Using the unnamed code and r2SCAN, we calculated the distance to the site's neighbours, gap between filled and empty levels and maximum atomic spin moment of 9 point defects in crystals that contain oxygen, and the table that follows lists them for each crystal.

```
crystal   crystal structure                      defect  mean distance to neighbours (Å)  gap between filled and empty levels (eV)  max. spin moment of an atom (μB)
V2O5                   C2/c                        5% N                             1.85                                     0.832                              0.71
GeO2                 P3_121  Zn-doped, cell of 27 atoms                             1.87                                     0.470                              0.47
Ta2O5                  C2/c                    12.5% Ir                             1.96                                     0.344                              0.89
TiO2               I4_1/amd                     12.5% H                             2.01                                     0.000                              0.24
CaZnO2                 P3m1  Cu-doped, cell of 48 atoms                             2.02                                     0.000                              0.62
NiO                    R-3m   V-doped, cell of 52 atoms                             2.12                                     0.216                              2.28
Al2O3                  R-3c  Er-doped, cell of 40 atoms                             2.18                                     3.432                              2.93
In2O3                  R-3c                    6.25% Li                             2.25                                     0.000                              0.21
Mg2Zn3O5               R-3m  Ag-doped, cell of 40 atoms                             2.25                                     0.000                              0.37
```

There is a general tendency in the table for the gap between filled and empty levels to increase as the maximum atomic spin moment increases. Contrary to this tendency, V-doped NiO has a larger maximum atomic spin moment than V2O5 with 5% N (2.28 μB against 0.71 μB), while its gap between filled and empty levels is smaller (0.216 eV against 0.832 eV).